# Calculated distance to the site's neighbours and change in volume per atom of point defects in crystals that contain oxygen

The table below lists the distance to the site's neighbours and change in volume per atom of 8 point defects in crystals that contain oxygen. All values were calculated with MACE-MPA-0 in MACE 0.3.16.

| crystal | crystal structure | defect | mean distance to neighbours (Å) | change in volume (%) |
|---|---|---|---|---|
| Ba2TiNbO6 | P4/mmm | 25% La | 2.86 | −1.15 |
| SrTiO3 | cubic perovskite | Lu-doped, cell of 40 atoms | 2.68 | −0.95 |
| LiNbO3 | R-3 | Cd-doped, cell of 40 atoms | 2.31 | 1.66 |
| MgZnO2 | R3m | 12.5% F, +3% biaxial strain in the (0001) plane | 2.19 | 1.75 |
| TiO2 | rutile | 12.5% In, +1.2% biaxial strain in the (001) plane | 2.14 | 1.80 |
| CO2 | Ima2 | 12.5% P | 1.89 | 18.09 |
| BeO | wurtzite | 4.17% Li, +2.4% biaxial strain in the (0001) plane | 1.88 | 0.89 |
| PbTiO3 | P4mm | 16.7% N | 1.77 | −4.28 |

Of all the crystals in the table, Ba2TiNbO6 with 25% La has the largest distance to the site's neighbours, 2.86 Å, and PbTiO3 with 16.7% N has the smallest, 1.77 Å. For this set of crystals, there is no clear link between the change in volume per atom and the distance to the site's neighbours.